**Crystals that contain potassium and their minimum direct gaps**

The minimum direct gaps were calculated for 10 crystals that contain potassium. The method is PBEsol. The program is GPAW. All structures had been relaxed with PBE first. That is a different method from the one used here. The mean atomic mass is not a calculated result. It follows from the formula.

\begin{tabular}{lrrr}
\hline
crystal & structure & mean atomic mass (u) & minimum direct gap (eV) \\
\hline
KCl & zinc blende & 37.3 & 4.60 \\
KYHf2O6 & P4/mmm & 58.1 & 3.31 \\
KAlO2 & Fd-3m & 24.5 & 2.84 \\
KNaSb2O6 & R3 & 40.2 & 2.69 \\
KNaTa2O6 & P4/mmm & 52.0 & 2.25 \\
KNaH2Se2 & Pm & 37.0 & 2.17 \\
K2TaNbO6 & P4/mmm & 44.8 & 1.86 \\
K2ZrZnS4 & F-43m & 45.4 & 1.69 \\
KNaGeAs2 & Ima2 & 56.9 & 0.69 \\
K5SrCaP3 & I-4m2 & 41.6 & 0.39 \\
\hline
\end{tabular}

The minimum direct gap ranges from 0.39 eV for K5SrCaP3 to 4.60 eV for KCl. The minimum direct gap varies without a clear pattern as the mean atomic mass changes.

These calculations do not show whether all of these crystals can be made. Some exist only on paper.